The table below lists the mean nearest-neighbour distance and density of 9 crystals that contain sulfur, which I calculated with r2SCAN in VASP 6.6.1. The mean atomic mass is taken from the formula, so it is not a calculated result like the rest of the table.

```
crystal    structure  mean nearest-neighbour distance (Å)  mean atomic mass (u)  density (g/cm³)
Pb3SeS2       I4/mmm                                 2.98                127.45            7.661
Hg6TeSeS4       P3m1                                 2.60                128.20            7.539
BeHg2SeS2       P3m1                                 2.34                 92.21            6.673
CuAgGeS3          Cm                                 2.28                 56.70            4.672
ZnCu2GeS4        I-4                                 2.27                 49.17            4.409
ScCuS2          P3m1                                 2.34                 43.16            3.948
Zn2BeS3         P3m1                                 2.22                 39.33            3.659
ZrTiS4          C2/m                                 2.41                 44.56            3.334
LiScS2          P3m1                                 2.45                 29.00            2.465
```

I find the highest density for Pb3SeS2, at 7.661 g/cm³, and the lowest for LiScS2, at 2.465 g/cm³. Broadly, I see density and mean atomic mass rising and falling together here, in the sense that a higher density tends to come with a higher mean atomic mass. I would point to Pb3SeS2 and Hg6TeSeS4 as a case that goes against this. Although Pb3SeS2 has the higher density (7.661 g/cm³, compared with 7.539 g/cm³), its mean atomic mass (127.45 u) is lower than that of Hg6TeSeS4 (128.20 u). In these notes the density is always mean atomic mass divided by volume per atom, in u over Å³, times 1.6605 for g/cm³. Splitting the table into the 3 crystals that contain selenium and the rest, I find mean values of density of 7.291 g/cm³ and 3.748 g/cm³.